Minimum direct gap, surface energy, ionisation energy and electron affinity for a set of films that contain phosphorus

Listed below are the minimum direct gap, surface energy, ionisation energy and electron affinity of 10 films that contain phosphorus. All values were obtained from r2SCAN calculations in VASP 6.6.1.

```
crystal           crystal structure    film  minimum direct gap (eV)  surface energy (J/m²)  ionisation energy (eV)  electron affinity (eV)
BPS4(100)                       I-4   5.3 Å                    2.860                    0.5                    6.11                    3.39
InP(11-20)                 wurtzite   4.1 Å                    2.314                    0.6                    5.79                    3.50
AlGa2AsP2(11-20)               P3m1   7.9 Å                    1.787                    0.9                    5.61                    4.11
In2AsP(11-20)                   R3m   4.2 Å                    2.058                    0.5                    5.47                    3.49
In2SbP(11-20)                  P3m1   4.4 Å                    1.876                    0.4                    5.46                    3.58
Ga3As2P(010)                   Imm2  17.8 Å                    1.562                    0.7                    5.23                    4.02
PdP2(100)                      C2/c   5.9 Å                    0.289                    1.0                    5.10                    4.90
Ga2In3P5(100)                    C2  13.5 Å                    1.547                    1.2                    4.77                    3.34
BaZn2P2(100)                 I4/mmm   5.9 Å                    0.314                    1.0                    3.86                    3.54
Li4PH(001)                   I4_1/a  12.1 Å                    1.881                    0.7                    3.48                    1.79
```

The minimum direct gap tends to decrease as the surface energy increases: crystals whose surface energy is higher mostly have a smaller minimum direct gap. One deviation concerns InP(11-20) and In2SbP(11-20): with 0.6 J/m² against 0.4 J/m², InP(11-20) has the higher surface energy, yet its minimum direct gap, 2.314 eV, is larger than the 1.876 eV of In2SbP(11-20). The minimum direct gap ranges from 0.289 eV for PdP2(100) to 2.860 eV for BPS4(100).